Crystals with the rock-salt structure compared by mean nearest-neighbour distance and band gap

The table lists the mean nearest-neighbour distance and band gap of 14 crystals with the rock-salt structure, calculated with PBE+D4 in VASP.

```
crystal,mean nearest-neighbour distance (Å),band gap (eV)
CsI,3.864,3.963
CsBr,3.650,4.353
BaTe,3.485,1.569
BaSe,3.295,1.973
BiSb,3.148,0.000
BiSe,3.036,0.000
NaBr,2.971,4.198
CaS,2.831,2.317
GaSe,2.719,0.000
CdS,2.715,0.250
GaAs,2.653,0.000
NaH,2.396,3.802
CdO,2.371,0.000
MgO,2.109,4.687
```

A clear trend of the mean nearest-neighbour distance with the band gap is not found for these crystals. With 3.864 Å, CsI has the largest mean nearest-neighbour distance in the table, while MgO has the smallest, 2.109 Å.